Table of electron affinity, band gap and ionisation energy for films with (11-20) faces that contain oxygen

The table below gives the electron affinity, band gap and ionisation energy of 14 films with (11-20) faces that contain oxygen. I calculated all values with PBE in CP2K. Before these calculations, I relaxed the crystal structures with PBEsol.

| crystal | crystal structure | film | electron affinity (eV) | band gap (eV) | ionisation energy (eV) |
|---|---|---|---|---|---|
| LiBiO3(11-20) | R-3c | 8.1 Å | 7.153 | 0.149 | 7.3 |
| Li2NbBiO6(11-20) | R-3 | 5.2 Å | 5.526 | 1.361 | 6.9 |
| ZnCdO2(11-20) | R3m | 6.7 Å | 4.818 | 0.933 | 5.8 |
| BaTaSbO6(11-20) | P312 | 10.7 Å | 4.791 | 2.509 | 7.3 |
| InGaZnO4(11-20) | R3m | 5.0 Å | 4.678 | 1.154 | 5.8 |
| TiZnO3(11-20) | R-3 | 5.1 Å | 4.047 | 2.808 | 6.9 |
| AlGaCu2O4(11-20) | P-3m1 | 4.4 Å | 3.765 | 0.778 | 4.5 |
| Mg3ZnO4(11-20) | R-3m | 4.5 Å | 3.742 | 0.604 | 4.3 |
| TiAlBi2O6(11-20) | R-3 | 11.1 Å | 3.658 | 1.105 | 4.8 |
| MgScGaO4(11-20) | R3m | 6.6 Å | 2.707 | 3.251 | 6.0 |
| Na2TaNbO6(11-20) | R-3 | 5.5 Å | 2.541 | 3.483 | 6.0 |
| NaYSO(11-20) | P3m1 | 6.4 Å | 2.094 | 2.577 | 4.7 |
| SrCa3O4(11-20) | R-3m | 8.6 Å | 1.270 | 2.026 | 3.3 |
| La2O3(11-20) | P-3m1 | 5.9 Å | 1.187 | 2.350 | 3.5 |

Crystals with a higher ionisation energy mostly have a larger electron affinity as well. Na2TaNbO6(11-20) does not fit this tendency: its ionisation energy is higher than that of AlGaCu2O4(11-20) (6.0 eV against 4.5 eV), yet its electron affinity is smaller (2.541 eV against 3.765 eV). TiZnO3(11-20) and ZnCdO2(11-20) also depart from the tendency. Although the ionisation energy of TiZnO3(11-20) is higher, at 6.9 eV compared with 5.8 eV for ZnCdO2(11-20), its electron affinity (4.047 eV) is smaller than that of ZnCdO2(11-20) (4.818 eV).